Computed defect formation energy and outward shift of the neighbours for a set of oxygen vacancies

This table reports calculated defect formation energy and outward shift of the neighbours for 7 oxygen vacancies. All values come from MACE-MPA-0 calculations performed in MACE.

| crystal | crystal structure | defect | defect formation energy (eV) | mean outward shift of neighbours (Å) |
|---|---|---|---|---|
| Hf2SiGeO8 | I-4 | O vacancy (next to 1 Si), cell of 23 atoms | 5.865 | -0.132 |
| Zr3HfO8 | Pmm2 | O vacancy (site 3 of 6), cell of 23 atoms | 5.718 | 0.074 |
| BaSrNb2O6 | Fm-3m | O vacancy, cell of 29 atoms | 5.591 | -0.090 |
| BaSr4O5 | Immm | O vacancy (site 1 of 3), cell of 29 atoms | 5.468 | 0.108 |
| Zn4SiSnO8 | I-4 | O vacancy (next to 1 Si), cell of 27 atoms | 5.299 | -0.029 |
| AlGaIn2O6 | P-6m2 | O vacancy (next to 1 Al), cell of 29 atoms | 5.029 | 0.249 |
| BaTiO3 | Cmm2 | O vacancy (5-fold site), +2.4% biaxial strain in the (110) plane, cell of 39 atoms | 4.736 | 0.361 |

The O vacancy in BaTiO3 shows the largest outward shift of the neighbours in the set, 0.361 Å, while the smallest outward shift of the neighbours, -0.132 Å, is found for the O vacancy in Hf2SiGeO8. In the majority of cases, the crystals of larger outward shift of the neighbours are those of lower defect formation energy. One departure from the trend concerns the O vacancy in Zr3HfO8 and the O vacancy in BaSrNb2O6. With 0.074 Å against -0.090 Å, the O vacancy in Zr3HfO8 has the larger outward shift of the neighbours, but its defect formation energy (5.718 eV) is higher than that of the O vacancy in BaSrNb2O6 (5.591 eV).

All defects are taken as neutral. Their energies are given for atoms exchanged with the pure elements.